## Work function, surface energy and mean nearest-neighbour distance computed for films with (110) faces

We calculate the work function, surface energy and mean nearest-neighbour distance of 8 films with (110) faces with r2SCAN in the unnamed code, and the following table reports the results.

<table>
<tr><th>crystal</th><th>crystal structure</th><th>film</th><th>work function (eV)</th><th>surface energy (J/m²)</th><th>mean nearest-neighbour distance (Å)</th></tr>
<tr><td>HfC(110)</td><td>rock salt</td><td>9.9 Å</td><td>3.424</td><td>3.829</td><td>2.2094</td></tr>
<tr><td>Sc5As4Se(110)</td><td>I4/m</td><td>12.1 Å</td><td>3.782</td><td>1.213</td><td>2.6193</td></tr>
<tr><td>In(110)</td><td>I4/mmm</td><td>4.9 Å</td><td>4.193</td><td>0.464</td><td>3.3119</td></tr>
<tr><td>Ti2AlGa(110)</td><td>Pmmm</td><td>11.6 Å</td><td>4.335</td><td>1.799</td><td>2.7690</td></tr>
<tr><td>InN(110)</td><td>rock salt</td><td>8.2 Å</td><td>4.465</td><td>1.856</td><td>2.2590</td></tr>
<tr><td>Ta4WMo5(110)</td><td>P4/mmm</td><td>6.8 Å</td><td>4.698</td><td>3.113</td><td>2.7212</td></tr>
<tr><td>NiCu(110)</td><td>P4/mmm</td><td>5.2 Å</td><td>4.879</td><td>2.241</td><td>2.4413</td></tr>
<tr><td>Ag4TeSe5(110)</td><td>I4/m</td><td>6.2 Å</td><td>5.343</td><td>0.452</td><td>2.6711</td></tr>
</table>

For the work function, Ag4TeSe5(110) marks the upper end of the table at 5.343 eV, and HfC(110) marks the lower end at 3.424 eV. In this table the work function and the surface energy show no clear relation.